This table holds calculated values of the net spin moment per atom and ionisation energy for 8 films that contain vanadium. All calculations used r2SCAN and were run in the unnamed plane-wave code. The crystal structures were relaxed beforehand with PBEsol, a different method from the one used for these values.

```
crystal               crystal structure                     film  net moment per atom (μB)  ionisation energy (eV)
Li10V3Al5Co2O20(100)                  –  10 Å, Co at the surface                      0.25                     3.9
NbVO4(100)                         Imm2                    7.9 Å                      0.33                     4.4
Li2VAlO4(100)                         –   10 Å, V at the surface                      0.25                     3.1
Hf2VSi3C6(11-20)                      –   10 Å, V at the surface                      0.08                     4.7
VTl2CS(11-20)                     P-6m2                    5.2 Å                      0.20                     3.5
HfVO4(001)                       P2_1/c                   15.3 Å                      0.17                     4.5
TiVO4(010)                           Pc                    9.1 Å                      0.17                     5.7
ZrVSe4(010)                          Pc                    6.3 Å                      0.17                     5.7
```

In most cases, the crystal with the larger net spin moment per atom has the lower ionisation energy. Compare NbVO4(100) and VTl2CS(11-20): NbVO4(100) has a larger net spin moment per atom, 0.33 μB against 0.20 μB, and still its ionisation energy of 4.4 eV is higher than the 3.5 eV of VTl2CS(11-20). Splitting the table helps here: 5 crystals contain oxygen, with a mean net spin moment per atom of 0.23 μB, while the other crystals average 0.15 μB. At the top of the range in net spin moment per atom sits NbVO4(100) with 0.33 μB, and at the bottom Hf2VSi3C6(11-20) with 0.08 μB.